This page collects the density of states near the Fermi level and Fermi velocity of 8 crystals that contain sulfur, as calculated with rSCAN in GPAW. Structures were not relaxed in these runs but taken from a prior relaxation with PBE+D3(BJ). The mean atomic mass is not a calculated result. It follows directly from the chemical formula.

| crystal | DOS within 0.2 eV of the Fermi level (states/eV per atom) | mean atomic mass (u) | mean Fermi velocity (×10⁵ m/s) |
|---|---|---|---|
| NbS2 (CdI2 type) | 0.52 | 52.34 | 5.009 |
| TiSeS (P3m1) | 0.18 | 52.97 | 3.567 |
| HfTeS (P3m1) | 0.15 | 112.72 | 3.566 |
| VS2 (CdI2 type) | 0.68 | 38.35 | 3.402 |
| TaS2 (R3m) | 0.71 | 81.69 | 2.839 |
| NbSeS (R3m) | 0.84 | 67.98 | 2.470 |
| NbS2 (R3m) | 0.85 | 52.34 | 2.430 |
| NbTeS (R3m) | 1.02 | 84.19 | 2.097 |

- The Fermi velocity is highest for NbS2 (CdI2 type) and lowest for NbTeS, at 5.009 ×10⁵ m/s and 2.097 ×10⁵ m/s respectively.
- On the whole, crystals with a higher density of states near the Fermi level have a lower Fermi velocity, though the trend is not strict.
- One exception is NbS2 (CdI2 type) against HfTeS: NbS2 (CdI2 type) has the higher density of states near the Fermi level (0.52 states/eV per atom against 0.15 states/eV per atom), yet its Fermi velocity is higher, at 5.009 ×10⁵ m/s compared with 3.566 ×10⁵ m/s.